I've put the Debye temperature and elastic constant C11 of 11 crystals that contain mercury into the table below. The figures come from WC calculations run in SIESTA. Unlike the other values, the mean atomic mass does not depend on the calculations, only on the formula.

| crystal | structure | mean atomic mass (u) | elastic Debye temperature (K) | C11 (GPa) |
|---|---|---|---|---|
| Cu2HgSiTe4 | I-42m | 108.27 | 194 | 72 |
| HgPb2Te3 | P-3m1 | 166.30 | 127 | 68 |
| Hg3PbTe4 | P-43m | 164.92 | 105 | 56 |
| MgHgS2 | P-4m2 | 72.25 | 204 | 87 |
| ZnHgS2 | P6_3mc | 82.52 | 194 | 82 |
| Cu2HgSiSe4 | I-42m | 83.96 | 219 | 97 |
| HgSe | zinc blende | 139.78 | 128 | 62 |
| In2HgTe4 | I-42m | 134.38 | 158 | 45 |
| Li2HgSiSe4 | I-42m | 69.80 | 182 | 56 |
| Hg3TeS2 | I-4m2 | 132.25 | 149 | 85 |
| MgHgPb2As4 | I-4 | 117.37 | 170 | 57 |

The Debye temperature ranges from 105 K for Hg3PbTe4 up to 219 K for Cu2HgSiSe4. The table suggests that the Debye temperature tends to be lower in crystals whose mean atomic mass is higher, at least as a rule. Cu2HgSiSe4 goes against this: its mean atomic mass is higher than that of Li2HgSiSe4 (83.96 u against 69.80 u), yet its Debye temperature is higher (219 K against 182 K). The 3 crystals that contain lead have a mean Debye temperature of 134 K, compared with 178 K for the rest.